We calculated the volume per atom, net spin moment per atom and density of 12 crystals of space group Pmma with PBEsol. The calculations were run in VASP 6.6.1, and the results are collected in the table below. The mean atomic mass needs no calculation of this kind, since it is fixed by the formula of each crystal.

```
crystal    mean atomic mass (u)  volume per atom (Å³)  net moment per atom (μB)  density (g/cm³)
Mn3Ni2Pt                  79.55                 12.77                      2.14           10.341
Fe2CoNi                   57.33                 10.75                      1.75            8.856
FeCoNi2                   58.04                 10.55                      1.35            9.133
CrFeTe2                   90.76                 19.16                      1.25            7.866
FeNi2Au                   92.55                 12.44                      1.08           12.354
MnCoTe2                   92.27                 17.77                      0.61            8.622
LuInCo2                  101.91                 16.61                      0.54           10.185
YInCo2                    80.40                 17.17                      0.53            7.775
Y2MnCo2Ni                 68.22                 14.85                      0.46            7.628
Co2SiGe                   54.65                 11.74                      0.22            7.731
TiCo4W                    77.91                 11.67                      0.21           11.090
TiNbCo4                   62.75                 11.93                      0.08            8.733
```

The mean atomic mass and the volume per atom tend to go together here. Where the mean atomic mass is higher, the volume per atom is mostly larger as well. FeNi2Au and YInCo2 show an exception. The mean atomic mass is higher for FeNi2Au (92.55 u, against 80.40 u for YInCo2), yet the volume per atom of FeNi2Au is smaller: 12.44 Å³ against 17.17 Å³. The 5 crystals that contain nickel have a mean volume per atom of 12.27 Å³. For the others the mean is 15.15 Å³.